Computed longitudinal speed of sound, bulk modulus, Poisson's ratio and minimum direct gap for crystals of three elements

For 8 crystals of three elements, the longitudinal speed of sound, bulk modulus, Poisson's ratio and minimum direct gap come from calculations with PBEsol+U in VASP. The table collects them.

```
crystal         structure  longitudinal speed of sound (km/s)  bulk modulus (GPa)  Poisson's ratio  minimum direct gap (eV)
HgZnTe2             P-4m2                                 3.2                46.0            0.325                    0.177
TiSiO4              I-4m2                                 9.4               210.4            0.310                    2.949
Zn2TeSe              P3m1                                 4.0                56.1            0.301                    0.799
HfPbO3   cubic perovskite                                 5.4               182.4            0.282                    2.381
ScNiP        half-Heusler                                 6.9               144.6            0.275                    1.265
FeAsI              Pmn2_1                                 4.8                84.7            0.194                    0.896
FeSbI              Pmn2_1                                 4.3                72.3            0.193                    0.501
FePI               Pmn2_1                                 5.3                94.2            0.192                    0.989
```

In general, a larger minimum direct gap goes with a higher bulk modulus. Zn2TeSe and FeSbI break the tendency. With 0.799 eV, Zn2TeSe has a larger minimum direct gap than FeSbI, which has 0.501 eV. Yet the bulk modulus of Zn2TeSe, 56.1 GPa, is lower than that of FeSbI, 72.3 GPa. Only one element differs along FePI 94.2 GPa, FeAsI 84.7 GPa, FeSbI 72.3 GPa, each time one row further down the group. Each step lowers the bulk modulus.